Crystals of space group I222: computed volumes per atom

For 19 crystals of space group I222, the volumes per atom given here come from MACE-MPA-0 calculations run in MACE. Unlike the other columns, the mean atomic mass follows directly from the formula.

| crystal | volume per atom (Å³) | mean atomic mass (u) |
|---|---|---|
| Hf2Ti4SiGeO16 | 11.839 | 37.7 |
| ZrTi2NbGe4O16 | 12.173 | 34.4 |
| LiCuAg6O4 | 14.745 | 65.1 |
| ZrHf4GeO12 | 23.010 | 59.4 |
| Na4ZnCdS4 | 23.369 | 39.8 |
| K3NbAg6P2S12 | 24.102 | 54.3 |
| GaInS2 | 24.283 | 62.2 |
| GaTlS2 | 24.750 | 84.6 |
| K3Nb2Ag6PS12 | 25.102 | 56.9 |
| BaAg2SnS4 | 26.004 | 75.0 |
| GaInSe2 | 26.735 | 85.6 |
| GaTlSe2 | 27.603 | 108.0 |
| GaInTe2 | 31.289 | 109.9 |
| CaAlGaTe4 | 32.621 | 92.5 |
| AlGaPbTe4 | 33.019 | 116.3 |
| Cs4MnCoS4 | 33.182 | 77.4 |
| SrAlGaTe4 | 34.232 | 99.2 |
| Cs4VInP4 | 35.155 | 82.1 |
| BaAlGaTe4 | 36.852 | 106.3 |

Where the mean atomic mass is higher, the volume per atom is mostly larger too. The tendency does not hold for GaTlSe2 and Cs4VInP4. With a higher mean atomic mass (108.0 u against 82.1 u), GaTlSe2 still has a smaller volume per atom (27.603 Å³ against 35.155 Å³). In CaAlGaTe4 32.621 Å³, SrAlGaTe4 34.232 Å³, BaAlGaTe4 36.852 Å³, one element moves down its group and the volume per atom rises throughout.